This table covers 9 crystals that contain potassium. It shows mean nearest-neighbour distance, band gap and density. These were computed with PBE, using CP2K. Note on the mass column: it is taken from the formula, not from the calculations.

```
crystal,structure,mean nearest-neighbour distance (Å),mean atomic mass (u),band gap (eV),density (g/cm³)
K4AgAuBi2,C2/m,3.2433,109.9,0.861,4.9
K3AuO,Pm-3m,2.8865,66.1,0.549,3.6
KBr,CsCl type,3.5060,59.5,3.822,3.0
K2InAgCl6,Fm-3m,2.8028,51.4,0.917,2.9
KSbSO2,P4mm,2.2738,45.0,0.000,3.7
KTiSn2O6,Amm2,2.0330,42.0,0.000,3.4
K3GaS3,P2_1/c,2.6859,40.5,2.606,2.3
KMgP,P4/nmm,2.9301,31.5,1.536,2.0
KTiO3,P4mm,2.0383,27.0,0.000,2.9
```

The mean nearest-neighbour distance ranges from 2.0330 Å for KTiSn2O6 to 3.5060 Å for KBr. There is a tendency here. A larger mean nearest-neighbour distance mostly means a larger band gap. The tendency does not hold for K4AgAuBi2 and K3GaS3. The mean nearest-neighbour distance is 3.2433 Å for K4AgAuBi2 and 2.6859 Å for K3GaS3. The band gap is 0.861 eV for K4AgAuBi2 and 2.606 eV for K3GaS3, so smaller for K4AgAuBi2.

Keep in mind that PBE usually gives band gaps smaller than the measured values.